## Gap between filled and empty levels and maximum atomic spin moment of point defects in crystals that contain oxygen

Calculations with LAK, performed in VASP 6.6.1, provide the gap between filled and empty levels and maximum atomic spin moment of the 7 point defects in crystals that contain oxygen gathered in the following table. The geometries were taken from an earlier relaxation with PBEsol.

| crystal | crystal structure | defect | gap between filled and empty levels (eV) | max. spin moment of an atom (μB) |
|---|---|---|---|---|
| ZrHfO4 | I-4m2 | 25% F | 0.00 | 0.69 |
| MgZn4O5 | Imm2 | Zn vacancy (site 2 of 2), cell of 29 atoms | 0.00 | 0.30 |
| MgZnO2 | R-3m | Zn vacancy, +2.4% biaxial strain in the (0001) plane, cell of 27 atoms | 0.00 | 0.17 |
| Na5ReO6 | C2/m | O vacancy (site 1 of 2), cell of 35 atoms | 0.02 | 0.85 |
| Zn3CdO4 | Amm2 | 16.7% Cu | 0.17 | 0.70 |
| Al3InO6 | R3 | Pb-doped, cell of 40 atoms | 0.42 | 0.22 |
| ZnO | rock salt | Cu-doped, cell of 32 atoms | 1.17 | 0.67 |

Within this table, the maximum atomic spin moment and the gap between filled and empty levels show no clear relation to each other.